Table of crystals of space group P312: maximum atomic spin moment and longitudinal speed of sound

This table covers 8 crystals of space group P312. For each, the maximum atomic spin moment and longitudinal speed of sound were computed with PBEsol. The unnamed code was used.

```json
[
  {"crystal": "KNaMnCl6", "max. spin moment of an atom (μB)": 2.766, "longitudinal speed of sound (km/s)": 2.92},
  {"crystal": "KLiMnCl6", "max. spin moment of an atom (μB)": 2.762, "longitudinal speed of sound (km/s)": 3.32},
  {"crystal": "KMnAgCl6", "max. spin moment of an atom (μB)": 2.749, "longitudinal speed of sound (km/s)": 2.80},
  {"crystal": "SrMnWO6", "max. spin moment of an atom (μB)": 2.517, "longitudinal speed of sound (km/s)": 5.35},
  {"crystal": "SrMnTeO6", "max. spin moment of an atom (μB)": 2.491, "longitudinal speed of sound (km/s)": 5.86},
  {"crystal": "SrMnSO6", "max. spin moment of an atom (μB)": 2.446, "longitudinal speed of sound (km/s)": 7.02},
  {"crystal": "SrMnSeO6", "max. spin moment of an atom (μB)": 2.429, "longitudinal speed of sound (km/s)": 6.36},
  {"crystal": "TiAl10W", "max. spin moment of an atom (μB)": 0.305, "longitudinal speed of sound (km/s)": 6.81}
]
```

Of all entries, the longitudinal speed of sound of SrMnSO6 is highest (7.02 km/s). That of KMnAgCl6 is lowest (2.80 km/s). A tendency is seen between longitudinal speed of sound and maximum atomic spin moment. Where the longitudinal speed of sound is higher, the maximum atomic spin moment is mostly smaller. One exception is KNaMnCl6 compared with KMnAgCl6: KNaMnCl6 has the higher longitudinal speed of sound of the two (2.92 km/s against 2.80 km/s), yet its maximum atomic spin moment is larger (2.766 μB against 2.749 μB). For SrMnSO6 7.02 km/s, SrMnSeO6 6.36 km/s, SrMnTeO6 5.86 km/s, a single element moves down its group. Each step lowers the longitudinal speed of sound.